# Computed band gaps for a set of crystals that contain indium

For 12 crystals that contain indium, the table gives the band gaps as calculated with r2SCAN. The calculations were run in GPAW. Before these calculations, the structures had been relaxed with a different method, PBEsol. The mean atomic mass follows from the formula of each crystal, so it is known before any calculation is run.

```json
[
  {"crystal": "InRh (CsCl type)", "band gap (eV)": 0.00, "mean atomic mass (u)": 109},
  {"crystal": "AlInB2N4 (P3m1)", "band gap (eV)": 1.16, "mean atomic mass (u)": 27},
  {"crystal": "AlInSbP (Pmm2)", "band gap (eV)": 0.65, "mean atomic mass (u)": 74},
  {"crystal": "ZnIn2 (I4/mcm)", "band gap (eV)": 0.00, "mean atomic mass (u)": 98},
  {"crystal": "Sc2InN3 (I4/mmm)", "band gap (eV)": 0.91, "mean atomic mass (u)": 41},
  {"crystal": "Al2Ga3InSb6 (P3m1)", "band gap (eV)": 0.34, "mean atomic mass (u)": 92},
  {"crystal": "Al3InSbAs3 (Cm)", "band gap (eV)": 1.35, "mean atomic mass (u)": 68},
  {"crystal": "AlIn2As3 (P3m1)", "band gap (eV)": 0.72, "mean atomic mass (u)": 80},
  {"crystal": "In2SbAs (P3m1)", "band gap (eV)": 0.00, "mean atomic mass (u)": 107},
  {"crystal": "AlIn2N3 (P-3m1)", "band gap (eV)": 1.66, "mean atomic mass (u)": 50},
  {"crystal": "ScAlIn2 (P4/mmm)", "band gap (eV)": 0.00, "mean atomic mass (u)": 75},
  {"crystal": "InBi (CsCl type)", "band gap (eV)": 0.00, "mean atomic mass (u)": 162}
]
```

- Among the crystals, 3 contain nitrogen. Their mean band gap is 1.24 eV, compared with 0.34 eV for the remaining ones.
- Across most of the table, the crystals with a higher mean atomic mass are the ones with a smaller band gap.
- This does not hold for Al2Ga3InSb6 and ScAlIn2. Although Al2Ga3InSb6 has the higher mean atomic mass of the two (92 u against 75 u), its band gap is larger, at 0.34 eV against 0.00 eV.